# Table of mean nearest-neighbour distance and density of states near the Fermi level for films that contain tantalum

The following table holds results for 9 films that contain tantalum, namely their mean nearest-neighbour distance and density of states near the Fermi level. These were computed with PBE in GPAW.

```
crystal        crystal structure                     film  mean nearest-neighbour distance (Å)  DOS within 0.2 eV of the Fermi level (states/eV per atom)
TaGa3(100)                I4/mmm                    7.7 Å                                 2.70                                                       0.49
Ta2NbC3(001)              I4/mmm                   13.5 Å                                 2.18                                                       0.31
TaNbC2(11-20)              P-6m2                    7.4 Å                                 2.09                                                       0.55
TaSiC2(11-20)               P3m1                    8.0 Å                                 1.92                                                       0.25
Ta2Au(001)                     –  10 Å, Au at the surface                                 2.85                                                       0.94
ZrTaC2(110)               P4/mmm                    9.2 Å                                 2.21                                                       0.23
Ta2Nb3B5(001)                  –   8 Å, Ta at the surface                                 2.07                                                       0.28
Ta2NbGe6(001)               C222                   13.6 Å                                 2.62                                                       0.64
TiTa(110)                      –   9 Å, Ti at the surface                                 2.74                                                       1.72
```

The highest density of states near the Fermi level in the table belongs to TiTa(110) (1.72 states/eV per atom), and the lowest to ZrTaC2(110) (0.23 states/eV per atom). The mean nearest-neighbour distance mostly follows the density of states near the Fermi level, so that a higher density of states near the Fermi level tends to come with a larger mean nearest-neighbour distance.

One exception is TaNbC2(11-20) compared with ZrTaC2(110): its density of states near the Fermi level is higher, 0.55 states/eV per atom against 0.23 states/eV per atom, but its mean nearest-neighbour distance of 2.09 Å is smaller than the 2.21 Å of ZrTaC2(110). The 4 crystals that contain carbon have a mean density of states near the Fermi level of 0.34 states/eV per atom, against 0.81 states/eV per atom for the rest.